Results for point defects in crystals that contain hafnium: change in volume per atom and gap between filled and empty levels

Calculations with PBE in the unnamed plane-wave code give the change in volume per atom and gap between filled and empty levels listed below for 12 point defects in crystals that contain hafnium.

```
crystal     crystal structure                      defect  change in volume (%)  gap between filled and empty levels (eV)
Zr2HfTiO8                  Pm  Bi-doped, cell of 48 atoms                  3.82                                     0.000
Ba2SrHf3O9               Cmmm  Cl-doped, cell of 30 atoms                  3.68                                     0.000
Ba2HfPbO6              P4/mmm   F-doped, cell of 40 atoms                  2.05                                     0.000
HfGe5N8                    Pm   O-doped, cell of 28 atoms                  1.50                                     0.000
ZrHf3O8                  P2/m   F-doped, cell of 24 atoms                  1.37                                     0.238
ZrHfTi2O8                Pmm2   F-doped, cell of 24 atoms                  1.16                                     0.000
HfSn3O8                  C2/m                     4.17% N                  0.63                                     1.052
HfSnO4               I4_1/amd  Zr-doped, cell of 24 atoms                  0.27                                     2.478
Ba3HfTi2O9               Pmm2  Pb-doped, cell of 30 atoms                 −0.06                                     2.349
ZrHfSi2O8               I-4m2  Ta-doped, cell of 48 atoms                 −0.20                                     0.578
Zr3HfO8                  Pmm2  Nb-doped, cell of 48 atoms                 −0.21                                     0.273
Zr4HfO10                 I4/m   V-doped, cell of 60 atoms                 −0.82                                     0.103
```

The gap between filled and empty levels broadly runs against the change in volume per atom: where the change in volume per atom is larger, the gap between filled and empty levels is mostly smaller. An exception is found in HfSn3O8 with 4.17% N and V-doped Zr4HfO10: although the change in volume per atom of HfSn3O8 with 4.17% N is larger (0.63 % against −0.82 %), its gap between filled and empty levels is larger than that of V-doped Zr4HfO10 (1.052 eV against 0.103 eV).